For 16 crystals of space group Fm-3m that contain oxygen, the shear modulus, mean nearest-neighbour distance, elastic constant C11 and maximum zone-centre phonon frequency without LO shift were calculated with SevenNet-0, using SevenNet, and are given in the following table.

<table>
<tr><th>crystal</th><th>shear modulus (GPa)</th><th>mean nearest-neighbour distance (Å)</th><th>C11 (GPa)</th><th>max. phonon at Γ, no LO shift (cm⁻¹)</th></tr>
<tr><td>Ba2NaRuO6</td><td>35</td><td>2.157</td><td>124</td><td>688</td></tr>
<tr><td>BaTi2SnO6</td><td>90</td><td>2.161</td><td>271</td><td>747</td></tr>
<tr><td>ScPb2SbO6</td><td>74</td><td>2.185</td><td>257</td><td>757</td></tr>
<tr><td>Na2NbVO6</td><td>81</td><td>2.076</td><td>326</td><td>859</td></tr>
<tr><td>CaNb2O6</td><td>92</td><td>2.088</td><td>413</td><td>910</td></tr>
<tr><td>SrTi2SnO6</td><td>89</td><td>2.137</td><td>287</td><td>789</td></tr>
<tr><td>TiTaPb2O6</td><td>73</td><td>2.187</td><td>293</td><td>750</td></tr>
<tr><td>SrNbRu2O6</td><td>27</td><td>2.111</td><td>267</td><td>736</td></tr>
<tr><td>BaSrZr2O6</td><td>87</td><td>2.289</td><td>298</td><td>804</td></tr>
<tr><td>HfTiPb2O6</td><td>58</td><td>2.170</td><td>288</td><td>797</td></tr>
<tr><td>CaTi2SnO6</td><td>88</td><td>2.123</td><td>301</td><td>818</td></tr>
<tr><td>Sr2CuAsO6</td><td>52</td><td>2.057</td><td>156</td><td>656</td></tr>
<tr><td>BaCaZr2O6</td><td>87</td><td>2.280</td><td>303</td><td>817</td></tr>
<tr><td>Sr2TiPbO6</td><td>63</td><td>2.169</td><td>231</td><td>772</td></tr>
<tr><td>La2AlRuO6</td><td>46</td><td>2.071</td><td>267</td><td>774</td></tr>
<tr><td>In6IrSn2O8</td><td>20</td><td>2.177</td><td>163</td><td>520</td></tr>
</table>

The elastic constant C11 ranges from 124 GPa for Ba2NaRuO6 to 413 GPa for CaNb2O6. The elastic constant C11 and the maximum zone-centre phonon frequency without LO shift tend to rise together across the table. An exception is BaTi2SnO6 compared with Sr2TiPbO6. Although BaTi2SnO6 has the higher elastic constant C11, 271 GPa against 231 GPa, its maximum zone-centre phonon frequency without LO shift of 747 cm⁻¹ is lower than the 772 cm⁻¹ of Sr2TiPbO6. Another case of this kind concerns TiTaPb2O6 and La2AlRuO6. Although the elastic constant C11 of TiTaPb2O6 (293 GPa) is higher than that of La2AlRuO6 (267 GPa), the maximum zone-centre phonon frequency without LO shift of TiTaPb2O6, 750 cm⁻¹, is lower than the 774 cm⁻¹ found for La2AlRuO6. The 3 crystals that contain calcium have a mean elastic constant C11 of 339 GPa. For the remaining crystals the mean is 248 GPa.